# Effective electron mass and minimum direct gap of crystals that contain aluminium

Below are effective electron mass and minimum direct gap of 9 crystals that contain aluminium. None of the values is measured. They were computed in VASP with r2SCAN. The geometries are PBEsol-relaxed. The mean atomic mass is not a calculated result. It follows from the formula.

```
crystal,structure,electron mass (mₑ),minimum direct gap (eV),mean atomic mass (u)
NaLiAl2O4,C2/m,0.45,6.59,18
Al3GaO6,R3,0.40,5.73,25
Al2SiGeO7,Cm,0.46,4.41,24
AlGaO3,Cm,0.34,4.05,29
ScAlN2,R3m,1.81,3.62,25
AlGa3B2N6,Cm,0.37,3.32,28
Ta3Al3N8,Pm,1.00,2.83,53
Al2CdSe4,I-4,0.21,2.70,69
Sc2AlInN4,P2/m,0.52,1.95,36
```

NaLiAl2O4 has the largest minimum direct gap in the table: 6.59 eV. Sc2AlInN4 has the smallest: 1.95 eV. The trend is negative. A higher mean atomic mass usually comes with a smaller minimum direct gap. Compare Al3GaO6 with Al2SiGeO7. The mean atomic mass of Al3GaO6 is higher, at 25 u against 24 u. The minimum direct gap of Al3GaO6 is larger, at 5.73 eV against 4.41 eV. This breaks the trend. Mean minimum direct gap: 5.20 eV for the 4 crystals that contain oxygen, 2.88 eV for all others.